Lattice parameter a and density of crystals of space group P-42m that contain arsenic

Here we compare lattice parameter a and density for 9 crystals of space group P-42m that contain arsenic. The values come from calculations with PET-OMat-S, run in UPET 0.3.1.

| crystal | a (Å) | density (g/cm³) |
|---|---|---|
| In4As2PN | 5.8286 | 5.446 |
| Mg2CdCu3As4 | 5.8808 | 5.224 |
| AlIn7As8 | 6.1301 | 5.153 |
| Ga4As2PN | 5.3802 | 5.028 |
| AlGaIn2As4 | 5.9529 | 4.899 |
| AlGa2InAs4 | 5.8552 | 4.797 |
| B4As2PN | 4.4801 | 4.398 |
| Mg5CdAs4 | 6.2327 | 3.610 |
| Al4As2PN | 5.3197 | 3.334 |

At the top of the range is Mg5CdAs4, with the largest lattice parameter a: 6.2327 Å. At the bottom is B4As2PN, with 4.4801 Å. Compare density with lattice parameter a. No clear pattern emerges in this table. Group the crystals by whether they contain phosphorus. There are 4 that do, with a mean lattice parameter a of 5.2522 Å. The others have a mean of 6.0103 Å.